# A table of elastic constant C11 and maximum zone-centre phonon frequency without LO shift for crystals of space group P-6m2

In this section we turn to 9 crystals of space group P-6m2, whose elastic constant C11 and maximum zone-centre phonon frequency without LO shift were calculated with PET-OMat-S using UPET and are set out in the table below.

```
crystal   C11 (GPa)  max. phonon at Γ, no LO shift (cm⁻¹)
Cr4MoN5       587.1                                641.99
Zr5HfN6       442.3                                620.12
Ta4WN5        632.8                                607.32
TaNi6Si4      273.2                                444.75
TiNi6Si4      267.4                                442.05
Mg4As2Te       65.1                                412.45
Al6CuPt       106.4                                354.29
AlCo6W        319.3                                347.99
MgHfHg6        62.7                                168.29
```

The maximum zone-centre phonon frequencies without LO shift range from 168.29 cm⁻¹ for MgHfHg6 up to 641.99 cm⁻¹ for Cr4MoN5. The maximum zone-centre phonon frequency without LO shift broadly follows the elastic constant C11, so that crystals whose elastic constant C11 is higher tend to have a maximum zone-centre phonon frequency without LO shift that is higher too. A departure from this tendency is seen for AlCo6W and TiNi6Si4. Of the two, AlCo6W has the higher elastic constant C11, 319.3 GPa compared with 267.4 GPa, whereas its maximum zone-centre phonon frequency without LO shift, 347.99 cm⁻¹, is lower than the 442.05 cm⁻¹ of TiNi6Si4. Among the 3 crystals that contain nitrogen, the maximum zone-centre phonon frequency without LO shift is 623.14 cm⁻¹ on average, while the remaining crystals give a mean of 361.64 cm⁻¹.